# Calculated minimum direct gaps for crystals of two elements

With HSE03 in the unnamed plane-wave code, we calculate the minimum direct gaps of 10 crystals of two elements and list them below. The calculations start from crystal structures that PBE has already relaxed. We obtain the mean atomic mass from the formula alone, not from the calculations.

| crystal | mean atomic mass (u) | minimum direct gap (eV) |
|---|---|---|
| SiO2 (P3_121) | 20 | 7.6 |
| Al2O3 (Fdd2) | 20 | 5.9 |
| Nb2O5 (C2/m) | 38 | 3.9 |
| Al2S3 (R-3) | 30 | 3.2 |
| Ge3N4 (P6_3/m) | 39 | 3.1 |
| ZnS (NiAs type) | 49 | 2.6 |
| CdTe (wurtzite) | 120 | 1.3 |
| Ga2S3 (R-3) | 47 | 1.2 |
| In2S3 (R-3) | 65 | 1.2 |
| SiGe3 (Cm) | 61 | 0.9 |

The minimum direct gap and the mean atomic mass mostly move in opposite directions in this table. CdTe and SiGe3 break the tendency. The minimum direct gap is larger for CdTe (1.3 eV, against 0.9 eV), while the mean atomic mass is higher for CdTe (120 u, against 61 u). The minimum direct gap ranges from 0.9 eV for SiGe3 to 7.6 eV for SiO2.